### Results for crystals that contain chlorine: density, formation energy, Young's modulus and volume per atom

We have now completed PET-OMat-S+D3(BJ) calculations in UPET 0.3.1 for 15 crystals that contain chlorine, and the table below gives the resulting density, formation energy, Young's modulus and volume per atom for each of them.

| crystal | density (g/cm³) | formation energy (eV/atom) | Young's modulus (GPa) | volume per atom (Å³) |
|---|---|---|---|---|
| Bi4Se3SCl4 (Pm) | 6.4 | −0.8064 | 34.9 | 27.107 |
| Ta2Br5Cl3 (Cm) | 5.3 | −1.3227 | 21.9 | 27.375 |
| CsPbBr2Cl (P4/mmm) | 4.5 | −1.6201 | 24.2 | 39.852 |
| Cd4AsPCl2 (P1) | 4.6 | −0.4320 | 20.8 | 28.270 |
| YInTe2Cl2 (Pc) | 4.4 | −1.3559 | 20.0 | 33.179 |
| HfCl4 (P2/c) | 3.9 | −2.1418 | 15.4 | 27.408 |
| CsPbBrCl2 (P4/mmm) | 4.3 | −1.7006 | 25.0 | 38.114 |
| Mg2PCl (R3m) | 2.0 | −0.9121 | 34.3 | 24.164 |
| Mg2ZnCl6 (C2/m) | 2.8 | −1.8815 | 37.1 | 21.782 |
| MgZnCl4 (C2/m) | 3.0 | −1.7464 | 35.4 | 21.589 |
| LaYCl6 (P-6) | 3.7 | −2.6718 | 51.2 | 24.633 |
| NbBiCl8 (C2/m) | 3.4 | −1.3153 | 15.2 | 28.421 |
| Cd2HgCl6 (C2/m) | 4.6 | −1.1717 | 21.9 | 25.537 |
| K3Na2Cl5 (Immm) | 2.1 | −2.1458 | 29.0 | 27.142 |
| AlGaCl6 (C2) | 2.8 | −1.5958 | 28.2 | 22.825 |

As the volume per atom becomes larger, the Young's modulus generally becomes lower, though a few crystals may depart from this pattern. Against this trend, CsPbBr2Cl combines a larger volume per atom than HfCl4 (39.852 Å³ versus 27.408 Å³) with a Young's modulus that is higher (24.2 GPa versus 15.4 GPa). Likewise, Bi4Se3SCl4 does not follow the pattern when set beside AlGaCl6. Its volume per atom is larger (27.107 Å³ compared with 22.825 Å³), while its Young's modulus is higher (34.9 GPa compared with 28.2 GPa). The highest Young's modulus in the table belongs to LaYCl6 (51.2 GPa), and the lowest to NbBiCl8 (15.2 GPa). The Young's modulus of Mg2PCl and of LaYCl6 differs clearly (34.3 GPa and 51.2 GPa) even though their volume per atom is nearly identical (24.164 Å³ and 24.633 Å³). Taking the mean Young's modulus separately, we obtain 35.6 GPa for the 3 crystals that contain magnesium and 25.6 GPa for all others.